A comparison of distance to the site's neighbours and change in volume per atom in point defects in crystals that contain sulfur

Calculations with MACE-MPA-0 in MACE provided the distance to the site's neighbours and change in volume per atom of 16 point defects in crystals that contain sulfur, which are presented in the following table.

| crystal | crystal structure | defect | mean distance to neighbours (Å) | change in volume (%) |
|---|---|---|---|---|
| CsLaS2 | R-3m | Sb-doped, cell of 28 atoms | 3.22 | 2.3 |
| CdS | wurtzite | 25% Br | 2.91 | 8.0 |
| K2Sb4S7 | C2/c | Pb-doped, cell of 26 atoms | 2.89 | 1.7 |
| Sc2S3 | Fddd | Cd-doped, cell of 40 atoms | 2.71 | 1.4 |
| CuSbS2 | Pnma | In-doped, cell of 32 atoms | 2.58 | -0.1 |
| Mg2InCuS4 | I-42m | Cd-doped, cell of 32 atoms | 2.56 | 1.8 |
| Hg2TeS | R3m | P-doped, cell of 28 atoms | 2.50 | -0.8 |
| Mg4HgS5 | R3m | P-doped, cell of 30 atoms | 2.45 | 0.3 |
| Ag3SbS3 | R3c | Mg-doped, cell of 28 atoms | 2.38 | 1.4 |
| ZnCdSeS | P3m1 | Al-doped, cell of 36 atoms | 2.38 | -0.6 |
| ZnS | wurtzite | 25% P | 2.37 | 0.3 |
| Cr2CdS4 | spinel | 25% Co | 2.33 | -2.9 |
| MgZn5S6 | Cm | Ga-doped, cell of 36 atoms | 2.33 | -0.5 |
| CuAsS | Pnma | P-doped, cell of 48 atoms | 2.32 | -0.7 |
| Ni2SeS | P-6m2 | P-doped, cell of 36 atoms | 2.29 | -0.1 |
| Sn2SeS3 | Imm2 | N-doped, cell of 24 atoms | 2.16 | -2.0 |

On the whole, a larger distance to the site's neighbours is accompanied by a larger change in volume per atom. P-doped Hg2TeS and P-doped Ni2SeS go against this tendency. P-doped Hg2TeS has the larger distance to the site's neighbours of the two (2.50 Å against 2.29 Å). Yet its change in volume per atom is smaller: -0.8 % against -0.1 %.